The effective hole mass, formation energy and density of 13 crystals that contain antimony follow. They were calculated with VASP, using PBEsol.

```
crystal      structure  hole mass (mₑ)  formation energy (eV/atom)  density (g/cm³)
Al6SbAs4P         C222             0.2                       -0.38             3.63
LiSbS2            R-3m             0.8                       -0.70             4.05
Mg2SiSnSb4         I-4             0.1                       -0.05             4.40
ScAl2InSb4        Pmm2             0.3                       -0.14             4.55
Al4InSb5           R3m             0.2                       -0.09             4.55
GaAlSb2           Ima2             0.1                       -0.11             4.88
Al4In4Sb7As       Fmm2             0.1                       -0.11             5.01
B3SbAsP           Imm2             0.2                        0.06             5.06
BiSbP2O8            Pm             0.8                       -2.01             5.40
AgSbO2            C2/m             1.0                       -0.86             6.49
Ga3SbO6             R3             1.7                       -1.68             6.53
Ir2SbAsS2         P2_1             0.5                       -0.57            10.38
Ta3NbRu4Sb4      P-43m             0.7                       -0.38            11.05
```

Split the table. The 3 crystals that contain oxygen average 1.2 mₑ in effective hole mass. The others average 0.3 mₑ. There is a negative tendency. Where the formation energy is higher, the effective hole mass is mostly smaller. Compare B3SbAsP and GaAlSb2. The formation energy of B3SbAsP is higher: 0.06 eV/atom against -0.11 eV/atom. But its effective hole mass is larger: 0.2 mₑ against 0.1 mₑ.